# A table of distance to the site's neighbours, maximum gap near the Fermi level and change in volume per atom for arsenic-doped crystals that contain sulfur

The table below lists the distance to the site's neighbours, maximum gap near the Fermi level and change in volume per atom of 7 arsenic-doped crystals that contain sulfur, all calculated with r2SCAN in VASP 6.6.1.

| crystal | crystal structure | defect | mean distance to neighbours (Å) | max. gap near the Fermi level (eV) | change in volume (%) |
|---|---|---|---|---|---|
| SrCa4S5 | R-3m | As-doped, cell of 30 atoms | 2.9540 | 1.618 | 1.210 |
| ScTlS2 | P6_3/mmc | As-doped, cell of 32 atoms | 2.7475 | 1.093 | 0.420 |
| Cd3Se2S | Cm | As-doped, cell of 36 atoms | 2.6294 | 0.578 | 0.664 |
| Ag3SBr | R3 | As-doped, cell of 35 atoms | 2.5784 | 0.756 | 0.312 |
| Hg3S2Cl2 | I2_13 | As-doped, cell of 28 atoms | 2.5112 | 1.029 | 1.616 |
| Ga2GeS | I-42d | As-doped, cell of 32 atoms | 2.4662 | 1.019 | 0.891 |
| ReSeS | F-43m | As-doped, cell of 24 atoms | 2.4548 | 0.514 | 0.547 |

The largest maximum gap near the Fermi level belongs to As-doped SrCa4S5 (1.618 eV) and the smallest to As-doped ReSeS (0.514 eV). Crystals with a larger distance to the site's neighbours mostly have a larger maximum gap near the Fermi level as well. Compare As-doped Cd3Se2S with As-doped Hg3S2Cl2. The distance to the site's neighbours is larger for As-doped Cd3Se2S, 2.6294 Å against 2.5112 Å, and still the maximum gap near the Fermi level of As-doped Cd3Se2S is smaller: 0.578 eV against 1.029 eV.